## Crystals that contain iron compared by minimum optical phonon frequency and density

The values of minimum optical phonon frequency and density in this table are calculated, not measured. They come from PBEsol runs in the unnamed code for 11 crystals that contain iron.

```
crystal,min. optical phonon at Γ (cm⁻¹),density (g/cm³)
Fe3Pd (Cu3Au type),148.3,9.20
La2HfFeS6 (Fm-3m),-171.7,5.94
BaFe2As2 (I4/mmm),98.1,7.05
Fe2NiPt5 (I4/mmm),60.9,17.19
Ba2TaFeO6 (Fm-3m),119.6,7.67
FePI (Pmn2_1),116.8,6.81
FeSbI (Pmn2_1),108.3,7.95
Ba2Al3FeO8 (P3),-26.9,4.25
Al3Fe2 (I4/mmm),190.5,5.29
Fe2SeS (P-6m2),117.8,7.28
Sr3Fe2O5 (Immm),94.4,5.62
```

Of all entries, Fe2NiPt5 shows the highest density (17.19 g/cm³). The lowest density belongs to Ba2Al3FeO8 (4.25 g/cm³). These data show no clear trend of density with minimum optical phonon frequency.

A negative phonon frequency in this table is to be read as an imaginary one. Where it occurs, this form of the structure is not stable.